# Computed shear modulus, transverse speed of sound and Poisson's ratio across crystals of space group Pmm2

Below are 19 crystals of space group Pmm2. For each, the table gives shear modulus, transverse speed of sound and Poisson's ratio, calculated with SevenNet-0 in SevenNet 0.13.0.

```
crystal,shear modulus (GPa),transverse speed of sound (km/s),Poisson's ratio
NbVN2,106.4,3.89,0.34
BaSrZr2O6,74.8,3.68,0.28
WMo3C4,136.8,3.65,0.33
BaZr2SnO6,55.9,3.11,0.29
LiMn2InO4,52.0,3.09,0.31
Ta3Nb3As2P4,61.1,2.60,0.34
FeCoNi2,47.9,2.34,0.35
Ni3Ir,70.4,2.34,0.37
MnCoNiPd,42.4,2.15,0.31
In2AsP,22.4,2.12,0.30
FeNi2Pt,50.0,2.01,0.35
CaMgAsBr,10.3,1.93,0.35
MnFeCo2Pt4,44.9,1.72,0.36
AlGaBiSb,13.5,1.56,0.35
CoCuAuPt,35.2,1.54,0.39
ZrHf3Se8,17.2,1.53,0.42
CsTiSeO,9.2,1.49,0.38
Cu2AgAu,25.5,1.47,0.40
In2CuAg4Au,11.9,1.06,0.44
```

In most cases, the Poisson's ratio is lower when the transverse speed of sound is higher. This is a tendency, not a law. One exception is NbVN2 compared with In2AsP. The transverse speed of sound of NbVN2 is higher (3.89 km/s against 2.12 km/s). Its Poisson's ratio, 0.34, is still higher than the 0.30 of In2AsP. Compare AlGaBiSb with ZrHf3Se8. Their transverse speed of sound values, 1.56 km/s and 1.53 km/s, nearly match. Their Poisson's ratio values, 0.35 and 0.42, clearly do not.